Here we have calculated the electron affinity and surface energy for 12 films with (010) faces, using PBEsol as the method and the unnamed code as the program, and collected the results in a table.

```
crystal,crystal structure,film,electron affinity (eV),surface energy (J/m²)
CaO2(010),C2/c,5.3 Å,1.336,1.375
Sc3AlN4(010),C2/m,4.6 Å,3.276,3.072
MgZnO2(010),Pmc2_1,5.6 Å,3.347,1.237
Sc4AlN5(010),Immm,8.9 Å,3.438,1.244
MgVO3(010),Cmcm,5.1 Å,3.539,0.822
Zn4CdTeSe4(010),Imm2,8.2 Å,3.909,0.358
In4Te3O3(010),Cm,4.2 Å,4.180,0.288
NbAlO4(010),Pnc2,11.5 Å,4.272,1.883
Ag2SiTe3(010),Cmc2_1,11.4 Å,4.335,0.220
CaZrS3(010),Pnma,5.5 Å,4.389,0.961
In3BiS6(010),P2_1/m,7.7 Å,4.771,0.435
RbCuBr3(010),Pbcn,6.1 Å,4.838,0.090
```

- There is a clear inverse trend between the electron affinity and the surface energy. On the whole, the crystals with a larger electron affinity show a lower surface energy.
- The comparison of NbAlO4(010) with MgZnO2(010) goes against the trend. Although NbAlO4(010) has the larger electron affinity of the two, 4.272 eV rather than 3.347 eV, its surface energy is higher: 1.883 J/m² against 1.237 J/m².
- The electron affinity of NbAlO4(010) (4.272 eV) is almost equal to that of Ag2SiTe3(010) (4.335 eV), and yet their values of surface energy are clearly apart: 1.883 J/m² for NbAlO4(010) and 0.220 J/m² for Ag2SiTe3(010).